This section reports the maximum zone-centre phonon frequency without LO shift and minimum direct gap of 15 crystals of two elements. The values were computed at the r2SCAN level using the unnamed code. The mean atomic mass is determined by the formula and does not depend on the calculations.

| crystal | structure | max. phonon at Γ, no LO shift (cm⁻¹) | minimum direct gap (eV) | mean atomic mass (u) |
|---|---|---|---|---|
| RuTe2 | Pa-3 | 229.35 | 0.5 | 118.8 |
| Cs2O | R-3m | 281.89 | 1.9 | 93.9 |
| SnSe2 | I-42d | 242.71 | 1.7 | 92.2 |
| RuSe2 | Pa-3 | 276.25 | 0.8 | 86.3 |
| HfO2 | P4_2/nmc | 675.59 | 5.3 | 70.2 |
| SnO2 | I4_1/amd | 748.36 | 2.7 | 50.2 |
| CdF2 | P4_2/mnm | 463.49 | 3.6 | 50.1 |
| Ga2S3 | R-3 | 354.46 | 1.2 | 47.1 |
| SrO2 | Cmcm | 887.91 | 3.4 | 39.9 |
| FeP2 | Pnnm | 497.46 | 0.9 | 39.3 |
| CaO | rock salt | 283.32 | 4.6 | 28.0 |
| CaC2 | C2/m | 1931.31 | 3.1 | 21.4 |
| Si3N4 | I-43d | 943.16 | 4.9 | 20.0 |
| MgH2 | rutile | 1517.60 | 5.3 | 8.8 |
| MgH2 | Pnma | 1296.04 | 4.1 | 8.8 |

The maximum zone-centre phonon frequency without LO shift and the mean atomic mass tend to move in opposite directions. SnO2 and CaO run against this tendency. SnO2 has the higher maximum zone-centre phonon frequency without LO shift (748.36 cm⁻¹ against 283.32 cm⁻¹), yet its mean atomic mass is higher (50.2 u against 28.0 u).

HfO2 and Ga2S3 likewise do not follow the tendency. With 675.59 cm⁻¹, HfO2 has a higher maximum zone-centre phonon frequency without LO shift than Ga2S3, which reaches 354.46 cm⁻¹. The mean atomic mass of HfO2 is nonetheless higher, at 70.2 u against 47.1 u. Cs2O and CaO have nearly the same maximum zone-centre phonon frequency without LO shift, at 281.89 cm⁻¹ and 283.32 cm⁻¹. Their mean atomic masses, however, differ clearly: 93.9 u and 28.0 u. The maximum zone-centre phonon frequency without LO shift ranges from 229.35 cm⁻¹ for RuTe2 to 1931.31 cm⁻¹ for CaC2.